### Calculated minimum direct gap and ionisation energy for films with (11-20) faces that contain arsenic

Listed below are 18 films with (11-20) faces that contain arsenic together with their minimum direct gap and ionisation energy. All values were obtained from r2SCAN calculations performed in VASP.

| crystal | crystal structure | film | minimum direct gap (eV) | ionisation energy (eV) |
|---|---|---|---|---|
| AlGa2SbAs2(11-20) | P3m1 | 4.1 Å | 1.900 | 5.46 |
| In5As4P(11-20) | R3m | 4.3 Å | 1.957 | 5.38 |
| NaBeAs(11-20) | P6_3/mmc | 3.8 Å | 2.183 | 4.33 |
| CaBe2As2(11-20) | P-3m1 | 5.8 Å | 1.448 | 4.35 |
| AlGa2As3(11-20) | P3m1 | 10.0 Å | 1.486 | 5.32 |
| Ga2AsP(11-20) | R3m | 7.8 Å | 1.956 | 5.40 |
| AlInAs2(11-20) | P3m1 | 4.1 Å | 2.292 | 5.75 |
| GaAs(11-20) | wurtzite | 8.1 Å | 1.940 | 5.45 |
| CsAsF6(11-20) | R-3 | 3.7 Å | 6.793 | 9.50 |
| AlAs(11-20) | wurtzite | 14.0 Å | 2.107 | 5.63 |
| AlIn2SbAs2(11-20) | P3m1 | 4.3 Å | 1.912 | 5.41 |
| GaInBiAs(11-20) | R3m | 13.2 Å | 0.475 | 4.55 |
| In2SbAs(11-20) | R3m | 8.9 Å | 1.004 | 4.96 |
| In3AsP2(11-20) | P3m1 | 8.4 Å | 1.458 | 5.35 |
| Ga2BSbAs2(11-20) | P3m1 | 3.9 Å | 1.760 | 5.36 |
| Ga2AsN(11-20) | P3m1 | 3.6 Å | 2.415 | 5.54 |
| Ga3AlAs4(11-20) | P3m1 | 8.0 Å | 1.972 | 5.53 |
| Al2In3As3P2(11-20) | R3m | 4.1 Å | 2.303 | 5.71 |

- Values of the minimum direct gap lie between 0.475 eV, for GaInBiAs(11-20), and 6.793 eV, for CsAsF6(11-20).
- In general, a larger minimum direct gap is accompanied by a higher ionisation energy, with some exceptions.
- NaBeAs(11-20) and AlGa2SbAs2(11-20) run against the tendency: with a minimum direct gap of 2.183 eV against 1.900 eV, NaBeAs(11-20) has the larger minimum direct gap, whereas its ionisation energy, 4.33 eV against 5.46 eV, is lower.